For 7 point defects in crystals that contain lithium, we collect here the density of states near the Fermi level and maximum shift of a host atom as obtained from r2SCAN calculations carried out in VASP.

<table>
<tr><th>crystal</th><th>crystal structure</th><th>defect</th><th>DOS within 0.4 eV of the Fermi level (states/eV per atom)</th><th>max. shift of a host atom (Å)</th></tr>
<tr><td>LiSb</td><td>P4/mmm</td><td>Sb interstitial, cell of 33 atoms</td><td>0.31</td><td>0.96</td></tr>
<tr><td>Li2CdPd</td><td>Heusler</td><td>Li vacancy, cell of 31 atoms</td><td>0.30</td><td>0.45</td></tr>
<tr><td>Na2Li4HgPb</td><td>P4/mmm</td><td>Na-on-Pb antisite, cell of 32 atoms</td><td>0.37</td><td>0.24</td></tr>
<tr><td>LiPb</td><td>CsCl type</td><td>Li vacancy, cell of 31 atoms</td><td>0.34</td><td>0.09</td></tr>
<tr><td>Li3In</td><td>I4/mmm</td><td>Li vacancy (site 2 of 2), cell of 31 atoms</td><td>0.37</td><td>0.08</td></tr>
<tr><td>LiIn</td><td>CsCl type</td><td>Li-on-In antisite, cell of 32 atoms</td><td>0.29</td><td>0.04</td></tr>
<tr><td>Li2AgSn</td><td>Heusler</td><td>Li-on-Sn antisite, cell of 32 atoms</td><td>0.31</td><td>0.03</td></tr>
</table>

Knowing the density of states near the Fermi level of a crystal in this set says little about its maximum shift of a host atom.